### Crystals of space group P3m1 that contain sulfur compared by band gaps

Using FLEUR, the band gaps of 10 crystals of space group P3m1 that contain sulfur were calculated with PBE. The results are set out in the table below. All structures had first been relaxed with PBEsol, and the calculations were then done on them. Note the difference in kind: the mean atomic mass comes from the formula, not from the calculations.

```
crystal     mean atomic mass (u)  band gap (eV)
CaZn3S4                       46           2.04
MgZnCdS3                      50           1.82
LiInS2                        46           0.74
Zn4TeS3                       61           0.32
Cd4Hg2SeS5                    91           0.29
Mn2NiSe2S                     60           0.00
Hg2TeS                       140           0.00
Hg3SeS2                      124           0.00
CrCdTeS                       81           0.00
Cd4TeS3                       84           0.00
```

If we separate the 3 crystals that contain zinc from the rest, we find a mean band gap of 1.39 eV for them and of 0.15 eV for the others. As a rule, though not always, the crystals whose band gap is larger are those whose mean atomic mass is lower. Compare Cd4Hg2SeS5 with Mn2NiSe2S. The band gap of Cd4Hg2SeS5 is 0.29 eV, that of Mn2NiSe2S 0.00 eV, and yet the mean atomic mass of Cd4Hg2SeS5 (91 u) is higher than that of Mn2NiSe2S (60 u).